Values of mean nearest-neighbour distance, work function and net spin moment per atom for 11 films with (110) faces are given below. They were computed with VASP 6.6.1 using LDA.

| crystal | crystal structure | film | mean nearest-neighbour distance (Å) | work function (eV) | net moment per atom (μB) |
|---|---|---|---|---|---|
| La2CeTe3(110) | – | 8 Å, La at the surface | 3.225 | 2.906 | 0.246 |
| CeTe(110) | CsCl type | 8.0 Å | 3.192 | 3.103 | 0.642 |
| CeY2Te3(110) | – | 8 Å, Y at the surface | 3.175 | 3.339 | 0.168 |
| CeBi2Te3(110) | – | 8 Å, Bi at the surface | 3.191 | 4.421 | 0.090 |
| MnGa(110) | – | 9 Å, Ga at the surface | 2.530 | 4.666 | 1.141 |
| Fe3NiB2(110) | Fmm2 | 3.5 Å | 1.953 | 4.829 | 0.990 |
| Fe2Hg3Pd5(110) | – | 11 Å, Fe at the surface | 2.660 | 4.883 | 0.724 |
| AlFe2Co3(110) | – | 12 Å, Al at the surface | 2.348 | 4.952 | 1.458 |
| Fe2CoNiB2(110) | Fmm2 | 5.3 Å | 2.019 | 4.996 | 0.779 |
| MnRh(110) | CsCl type | 16.7 Å | 2.523 | 5.006 | 1.925 |
| Fe2CoNi(110) | P4/mmm | 6.1 Å | 2.354 | 5.255 | 1.913 |

The largest net spin moment per atom in the table is that of MnRh(110) (1.925 μB), the smallest that of CeBi2Te3(110) (0.090 μB). A larger work function mostly goes with a larger net spin moment per atom. CeBi2Te3(110) departs from the tendency relative to La2CeTe3(110): work function 4.421 eV against 2.906 eV, net spin moment per atom 0.090 μB against 0.246 μB. Its net spin moment per atom is thus smaller although its work function is larger. The tendency also fails for Fe2Hg3Pd5(110) relative to MnGa(110). With work function values of 4.883 eV and 4.666 eV, Fe2Hg3Pd5(110) has the larger work function, whereas its net spin moment per atom of 0.724 μB is smaller than the value of 1.141 μB for MnGa(110). Work function is almost equal for Fe2CoNiB2(110) (4.996 eV) and MnRh(110) (5.006 eV), whereas net spin moment per atom is 0.779 μB and 1.925 μB respectively. Mean net spin moment per atom: 0.286 μB for the 4 crystals that contain tellurium, 1.276 μB for the rest.